Volume per atom and density for a set of crystals that contain barium

For this exercise I calculated the volume per atom and density of 14 crystals that contain barium with SevenNet-l3i5+D3(BJ), running SevenNet, and collected the results in the table below. The mean atomic mass in the table is not a result of the calculations. It follows from the formula alone.

<table>
<tr><th>crystal</th><th>structure</th><th>mean atomic mass (u)</th><th>volume per atom (Å³)</th><th>density (g/cm³)</th></tr>
<tr><td>Ba2Ge</td><td>Pnma</td><td>115.76</td><td>38.76</td><td>5.0</td></tr>
<tr><td>BaS</td><td>rock salt</td><td>84.70</td><td>32.58</td><td>4.3</td></tr>
<tr><td>BaO</td><td>NiAs type</td><td>76.66</td><td>21.00</td><td>6.1</td></tr>
<tr><td>Ba3HfSn2O9</td><td>P-3m1</td><td>64.79</td><td>14.47</td><td>7.4</td></tr>
<tr><td>Ba2ZrHfO6</td><td>I4/m</td><td>64.04</td><td>14.88</td><td>7.1</td></tr>
<tr><td>BaClF</td><td>P4/nmm</td><td>63.93</td><td>23.57</td><td>4.5</td></tr>
<tr><td>BaSnO3</td><td>cubic perovskite</td><td>60.81</td><td>14.42</td><td>7.0</td></tr>
<tr><td>BaSrZrHfO6</td><td>Pmmm</td><td>59.07</td><td>14.57</td><td>6.7</td></tr>
<tr><td>Ba2TiSnO6</td><td>P4mm</td><td>53.72</td><td>13.76</td><td>6.5</td></tr>
<tr><td>BaSr4Ta2Nb2O15</td><td>P3m1</td><td>53.15</td><td>13.78</td><td>6.4</td></tr>
<tr><td>Ba7CaZr8O24</td><td>Pm-3m</td><td>52.88</td><td>15.04</td><td>5.8</td></tr>
<tr><td>BaSrZr2O6</td><td>Cmmm</td><td>50.34</td><td>14.71</td><td>5.7</td></tr>
<tr><td>BaSrZrTiO6</td><td>F-43m</td><td>46.00</td><td>13.59</td><td>5.6</td></tr>
<tr><td>BaSrTi2O6</td><td>P4/mmm</td><td>41.67</td><td>12.44</td><td>5.6</td></tr>
</table>

The volume per atom ranges from 12.44 Å³ for BaSrTi2O6 up to 38.76 Å³ for Ba2Ge. On the whole, mean atomic mass rises with volume per atom in this table, though not in every case. Compare Ba7CaZr8O24 with Ba3HfSn2O9: with volume per atom values of 15.04 Å³ and 14.47 Å³, the volume per atom of Ba7CaZr8O24 is larger. Its mean atomic mass, however, is lower, at 52.88 u against 64.79 u. The 11 crystals that contain oxygen have a mean volume per atom of 14.79 Å³. For the others the mean is 31.64 Å³.